**Tabulated band gaps of crystals that contain scandium**

For 8 crystals that contain scandium, the band gaps were calculated with PBEsol in FLEUR. The results are given in the following table. Unlike the other columns, the mean atomic mass derives from the chemical formula alone.

```
crystal            band gap (eV)  mean atomic mass (u)
ScAl3Ir4 (Im-3m)             0.0                   112
ScCd (CsCl type)             0.0                    79
ScIrSi3 (I4mm)               0.0                    64
Y2ScInN4 (R-3m)              0.8                    49
MgSc4CdS8 (F-43m)            1.1                    41
ScZnGaO4 (R3m)               2.4                    35
ScGaO3 (R3)                  4.0                    33
KScO2 (R-3m)                 3.6                    29
```

For the 3 crystals in the table that contain oxygen, the mean band gap amounts to 3.3 eV. The remaining crystals average 0.4 eV. As a rule, though not without exceptions, the crystals with the larger band gap are those with the lower mean atomic mass. One exception is ScGaO3, compared with KScO2. Although the band gap of ScGaO3 is larger (4.0 eV against 3.6 eV), its mean atomic mass (33 u) is higher than that of KScO2 (29 u).